Listed below are 13 crystals that contain cobalt with their minimum optical phonon frequency and shear modulus, as calculated with MEAM in LAMMPS.

| crystal | structure | min. optical phonon at Γ (cm⁻¹) | shear modulus (GPa) |
|---|---|---|---|
| MnFe2Co2 | C2/m | 178.91 | 49.8 |
| Mn2CoNi5 | Pmmm | 142.33 | 73.0 |
| Al6Co | C2/m | 125.25 | 38.5 |
| Co3Pd | C2/m | 122.16 | 130.9 |
| Fe2Co2Ni | I4mm | 114.48 | 70.8 |
| CoCu | Amm2 | 110.15 | 65.7 |
| CoCu5 | P2/m | 101.55 | 55.4 |
| Fe6Co5Ni | Pmmm | 98.90 | 74.7 |
| Fe2CoNi | P-6m2 | 95.52 | 70.1 |
| CoCu | Pmm2 | 93.22 | 66.8 |
| Co3Pd2 | R-3m | 91.97 | 94.4 |
| CoCu | P-3m1 | 88.83 | 65.3 |
| MnFe2Co2 | Fmmm | 52.52 | 70.8 |

The highest minimum optical phonon frequency was calculated for MnFe2Co2 (C2/m), at 178.91 cm⁻¹, and the lowest minimum optical phonon frequency for MnFe2Co2 (Fmmm), at 52.52 cm⁻¹. Between the minimum optical phonon frequency and the shear modulus, the table revealed no consistent tendency.